# Minimum direct gap and electron affinity across films with (001) faces

For 10 films with (001) faces, HSE06@PBE calculations in GPAW 26.7.0 yield the minimum direct gap and electron affinity shown in the table. The structures are relaxed with PBE first and then used as they are.

```
crystal      crystal structure             film  minimum direct gap (eV)  electron affinity (eV)
CdAs(001)                 Pbca            4.1 Å                      1.8                    3.41
ZnS2(001)                 Pa-3            9.0 Å                      2.9                    3.40
GaBiO3(001)               C2/m           20.7 Å                      3.0                    2.96
BaS(001)             rock salt            9.6 Å                      3.1                    1.79
Si(001)                diamond  4.1 Å, H-capped                      3.4                    3.08
ZrHfO4(001)               P2_1            5.3 Å                      3.7                    1.36
PbSeO3(001)             P2_1/m            6.4 Å                      5.1                    2.00
HfO2(001)               rutile           19.4 Å                      5.3                    1.66
NaBr(001)            rock salt           15.1 Å                      5.3                    2.00
NaF(001)             rock salt            4.7 Å                      7.5                    1.06
```

In general, where the minimum direct gap is larger, the electron affinity is smaller. The trend fails for NaBr(001) against ZrHfO4(001): NaBr(001) leads in minimum direct gap (5.3 eV against 3.7 eV), but its electron affinity is larger (2.00 eV against 1.36 eV). At 3.41 eV, the electron affinity of CdAs(001) is the largest in the set. NaF(001) has the smallest, 1.06 eV.